PET-OMat-S calculations in UPET give the maximum zone-centre phonon frequency without LO shift, volume per atom and formation energy shown below for 11 crystals of space group C2.

```
crystal     max. phonon at Γ, no LO shift (cm⁻¹)  volume per atom (Å³)  formation energy (eV/atom)
Co3RuN                                    691.69                  11.0                        0.30
Au6TeSCl2                                 255.82                  24.0                        0.03
Cu3Pd7                                    225.39                  14.4                       -0.05
In4CuAuSn4                                153.00                  25.1                       -0.06
CdHg5Te6                                  172.49                  33.6                       -0.15
Al2In5N7                                  651.89                  14.3                       -0.36
NaFeP2S7                                  563.04                  24.6                       -0.40
Si3Ge2SnN8                                921.70                  11.3                       -0.45
Nb4AsP3                                   379.17                  16.6                       -0.90
Sc3Al2InN6                                649.05                  10.8                       -1.25
YAlN2                                     764.16                  14.1                       -1.36
```

With 921.70 cm⁻¹, Si3Ge2SnN8 tops the table in maximum zone-centre phonon frequency without LO shift. At the bottom is In4CuAuSn4, with 153.00 cm⁻¹. Crystals whose maximum zone-centre phonon frequency without LO shift is higher tend to have a smaller volume per atom. Compared with Cu3Pd7, NaFeP2S7 has a higher maximum zone-centre phonon frequency without LO shift (563.04 cm⁻¹, 225.39 cm⁻¹) and still a larger volume per atom (24.6 Å³, 14.4 Å³). For the 5 entries that contain nitrogen, the mean maximum zone-centre phonon frequency without LO shift comes to 735.70 cm⁻¹, compared with 291.49 cm⁻¹ for the rest.